# Calculated mean nearest-neighbour distance and formation energy in crystals that contain zirconium

Calculations with PBE in VASP 6.6.1 gave mean nearest-neighbour distance and formation energy for 15 crystals that contain zirconium. The table collects the results. Unlike the other columns, the mean atomic mass follows directly from the formula.

| crystal | mean atomic mass (u) | mean nearest-neighbour distance (Å) | formation energy (eV/atom) |
|---|---|---|---|
| ZrSi2Ge3 (I-4m2) | 60.88 | 2.47 | 0.2342 |
| ZrTiSi2 (Pmmm) | 48.82 | 2.71 | -0.5147 |
| Zr2InTe3 (P-3m1) | 113.34 | 3.00 | -0.5915 |
| YZr2Al3Ni3 (Imm2) | 58.71 | 2.60 | -0.6304 |
| ZrHfNb2Se8 (P2/m) | 90.61 | 2.73 | -0.6601 |
| Zr2AlC (P6_3/mmc) | 55.36 | 2.49 | -0.7117 |
| Zr4Ti3VSi8 (Pm) | 49.01 | 2.54 | -0.7699 |
| ZrTa2C3 (P-3m1) | 81.53 | 2.26 | -0.7713 |
| ZrMoN2 (P6_3/mmc) | 53.80 | 2.20 | -0.9072 |
| ZrTi3B8 (P6/mmm) | 26.78 | 1.97 | -1.0197 |
| Zr2Pb2N3F3 (Pmmm) | 69.59 | 2.28 | -1.5043 |
| Zr2Hf2N3 (R3m) | 83.06 | 2.26 | -1.5087 |
| ZrHfCO (P4/mmm) | 74.43 | 2.30 | -1.6790 |
| ZrTiO2 (P321) | 42.77 | 2.11 | -2.5916 |
| Zr2HfNbO8 (P-4m2) | 48.49 | 2.07 | -3.1661 |

Where the formation energy is higher, the mean nearest-neighbour distance is usually larger too. The tendency fails for ZrSi2Ge3 and ZrHfNb2Se8. The formation energy is 0.2342 eV/atom for ZrSi2Ge3 and -0.6601 eV/atom for ZrHfNb2Se8. The mean nearest-neighbour distance is 2.47 Å for ZrSi2Ge3 and 2.73 Å for ZrHfNb2Se8, so that of ZrSi2Ge3 is smaller. The formation energy is highest for ZrSi2Ge3 (0.2342 eV/atom). It is lowest for Zr2HfNbO8 (-3.1661 eV/atom).